Calculations with VASP at the PBE level supply the density of states near the Fermi level and mean nearest-neighbour distance of the 12 crystals that contain arsenic assembled in the table. Calculations such as these say nothing about whether all of the crystals can be made, and some remain purely hypothetical.

```
crystal,structure,DOS within 0.2 eV of the Fermi level (states/eV per atom),mean nearest-neighbour distance (Å)
Ga4AsN3,P3m1,0.13,2.0322
AlGaIn2As2N2,P2,0.15,2.1827
Mg2CuAsP,P3m1,0.34,2.5523
SnPbAsP,R3m,0.46,2.7183
AlIn3AsP3,Pmmm,0.53,2.6570
AlIn3As2N2,Cmm2,0.18,2.2033
LaRu2As2,I4/mmm,0.53,2.6173
AlBiAsP,P3m1,0.12,2.5280
Li2NiAs2,Cmcm,0.26,2.5269
Ag2As2TeSe2S3,Cm,0.31,2.4247
AlGa3As2N2,P3m1,0.15,2.0974
Na2NiAs2,Cmcm,0.22,2.6519
```

The mean nearest-neighbour distance spans the range from 2.0322 Å for Ga4AsN3 to 2.7183 Å for SnPbAsP. In most of these crystals a higher density of states near the Fermi level is matched by a larger mean nearest-neighbour distance, although this holds as a tendency rather than a rule. One pair that goes against it is AlIn3As2N2 and AlBiAsP. Although AlIn3As2N2 has the higher density of states near the Fermi level, 0.18 states/eV per atom compared with 0.12 states/eV per atom, its mean nearest-neighbour distance of 2.2033 Å is smaller than the 2.5280 Å of AlBiAsP.